## Crystals of space group R-3m compared by net spin moment per atom, volume per atom and formation energy

We calculated the net spin moment per atom, volume per atom and formation energy of 9 crystals of space group R-3m with PBE, using VASP, and collected the results in the table below. We list the mean atomic mass for reference. It is taken from the formula rather than computed.

```
crystal       net moment per atom (μB)  mean atomic mass (u)  volume per atom (Å³)  formation energy (eV/atom)
YNi12B6                           0.00                  45.2                 10.04                       -0.39
Ni3AuSi6                          0.00                  54.2                 13.98                       -0.33
V6FeW6                            0.00                 112.7                 14.48                        0.01
Zr2TiZn                           0.00                  73.9                 19.48                       -0.03
V6GaSn4                           0.00                  77.3                 17.87                        0.09
Ti3Mn2Al2B3                       0.27                  34.0                 12.87                       -0.31
NbCrC2                            0.43                  42.2                 10.05                       -0.22
Mn3BiO8                           0.67                  41.8                 13.07                       -1.47
Mn5CoPd10Sn4                      1.15                  93.6                 16.14                       -0.30
```

Looking at the volume per atom, Zr2TiZn comes out on top with 19.48 Å³, and YNi12B6 comes last with 10.04 Å³. Broadly speaking, the crystals whose volume per atom is larger are also the ones whose mean atomic mass is higher. The trend does not hold for Zr2TiZn and V6FeW6. The volume per atom is 19.48 Å³ for Zr2TiZn and 14.48 Å³ for V6FeW6, while the mean atomic mass is 73.9 u for Zr2TiZn, which is lower than the 112.7 u of V6FeW6. The same happens with Ti3Mn2Al2B3 and YNi12B6. The volume per atom of Ti3Mn2Al2B3, at 12.87 Å³, is larger than the 10.04 Å³ of YNi12B6, but the mean atomic mass of Ti3Mn2Al2B3 is lower, at 34.0 u against 45.2 u.